# Computed minimum optical phonon frequency, shear modulus and elastic constant C44, crystals of space group P-6m2

The table lists the minimum optical phonon frequency, shear modulus and elastic constant C44 of 12 crystals of space group P-6m2, calculated with PBE in the unnamed plane-wave code. The mean atomic masses were not computed but derived from the formulas.

```
crystal	mean atomic mass (u)	min. optical phonon at Γ (cm⁻¹)	shear modulus (GPa)	C44 (GPa)
Ca2BrCl3	44.40	33	7.02	4.5
TiNb3N4	47.83	123	189.21	163.1
YGaIn2O6	48.43	53	45.00	54.6
Nb4PC2S	57.34	101	113.54	138.9
GaInAg2O4	58.03	18	34.35	13.7
ZrTiInN	66.98	63	82.00	86.3
Ti6GaPb	70.52	92	20.74	34.1
TiWSi2	71.97	159	81.59	135.4
TaNb2P3	76.61	141	118.85	187.7
Ru6WMo	110.78	105	169.45	169.6
PtRu5	116.74	69	154.41	125.2
CuAuSn2	124.48	45	26.75	38.8
```

No crystal in the table exceeds the elastic constant C44 of TaNb2P3, 187.7 GPa, and none falls below that of Ca2BrCl3, 4.5 GPa. Most crystals with a higher elastic constant C44 also have a higher shear modulus, with some exceptions.

The trend does not always hold. Nb4PC2S has a higher elastic constant C44 than PtRu5 (138.9 GPa against 125.2 GPa), yet its shear modulus is lower: 113.54 GPa compared with 154.41 GPa. A further case is TaNb2P3 against TiNb3N4. Although TaNb2P3 has the higher elastic constant C44 (187.7 GPa versus 163.1 GPa), its shear modulus is lower, at 118.85 GPa compared with 189.21 GPa for TiNb3N4. Averaged over the 3 crystals that contain niobium, the elastic constant C44 is 163.2 GPa. For the remaining crystals it is 73.6 GPa.

Calculations of this kind do not show whether all of these crystals can be made. Some exist only on paper.